**Calculated formation energy and volume per atom for crystals of space group C2/m that contain silicon**

We look at 10 crystals of space group C2/m that contain silicon in this table. The formation energy and volume per atom were calculated with PBE, using VASP. The mean atomic mass is not a calculated result. It follows from the formula.

```json
[
  {"crystal": "Sc2CoSi2", "formation energy (eV/atom)": -0.84, "mean atomic mass (u)": 41.0, "volume per atom (Å³)": 16.2},
  {"crystal": "Er2NiSiGe", "formation energy (eV/atom)": -0.81, "mean atomic mass (u)": 98.8, "volume per atom (Å³)": 18.9},
  {"crystal": "Er3CoSi3", "formation energy (eV/atom)": -0.80, "mean atomic mass (u)": 92.1, "volume per atom (Å³)": 19.1},
  {"crystal": "Dy2CoSi2", "formation energy (eV/atom)": -0.76, "mean atomic mass (u)": 88.0, "volume per atom (Å³)": 18.8},
  {"crystal": "Pt6SiGe3", "formation energy (eV/atom)": -0.46, "mean atomic mass (u)": 141.6, "volume per atom (Å³)": 16.2},
  {"crystal": "NiIrSi4", "formation energy (eV/atom)": -0.46, "mean atomic mass (u)": 60.5, "volume per atom (Å³)": 14.5},
  {"crystal": "LaTaFe4Si4", "formation energy (eV/atom)": -0.43, "mean atomic mass (u)": 65.6, "volume per atom (Å³)": 14.4},
  {"crystal": "NbWSi4", "formation energy (eV/atom)": -0.41, "mean atomic mass (u)": 64.8, "volume per atom (Å³)": 14.2},
  {"crystal": "VWSi4", "formation energy (eV/atom)": -0.39, "mean atomic mass (u)": 57.9, "volume per atom (Å³)": 13.3},
  {"crystal": "TaWSi4", "formation energy (eV/atom)": -0.37, "mean atomic mass (u)": 79.5, "volume per atom (Å³)": 14.2}
]
```

The formation energy spans a range from -0.84 eV/atom for Sc2CoSi2 to -0.37 eV/atom for TaWSi4. In most cases a larger volume per atom goes with a lower formation energy. Compare Er3CoSi3 with Sc2CoSi2. The volume per atom is 19.1 Å³ for Er3CoSi3 and 16.2 Å³ for Sc2CoSi2. By the tendency, you would expect the opposite of what we find: the formation energy of Er3CoSi3 is higher, -0.80 eV/atom against -0.84 eV/atom. Going down a group gives the series VWSi4 -0.39 eV/atom, NbWSi4 -0.41 eV/atom, TaWSi4 -0.37 eV/atom. The formation energy changes direction along the way.